PBEsol calculations in SIESTA supply the surface energy, minimum direct gap and mean nearest-neighbour distance for the 11 films with (010) faces of this table.

```
crystal       crystal structure    film  surface energy (J/m²)  minimum direct gap (eV)  mean nearest-neighbour distance (Å)
HfO2(010)                P2_1/c  10.3 Å                    2.8                     2.26                               2.0213
ZrHfO4(010)              P2_1/c   9.8 Å                    1.4                     3.98                               2.0018
Sr2CuO3(010)               Immm   8.0 Å                    1.2                     0.52                               2.0960
Zn2NCl(010)              Pna2_1   7.3 Å                    1.0                     2.64                               1.9756
Nb2O5(010)                 Pmmn  13.0 Å                    0.8                     2.10                               1.8757
CaF2(010)                Pmc2_1   8.3 Å                    0.8                     5.73                               2.2181
ZrO2(010)                  Pnma   4.0 Å                    0.6                     4.77                               1.9584
Bi2O3(010)               P2_1/c  12.1 Å                    0.5                     2.08                               2.1860
PbF2(010)                  Pnma   9.6 Å                    0.5                     4.04                               2.4086
CdSb(010)                  Pbca   8.4 Å                    0.4                     0.92                               2.8003
CaCl2(010)                 Pnnm   9.6 Å                    0.3                     5.35                               2.6781
```

Sorting the table by minimum direct gap leaves the surface energy without a clear pattern. The minimum direct gap ranges from 0.52 eV for Sr2CuO3(010) to 5.73 eV for CaF2(010).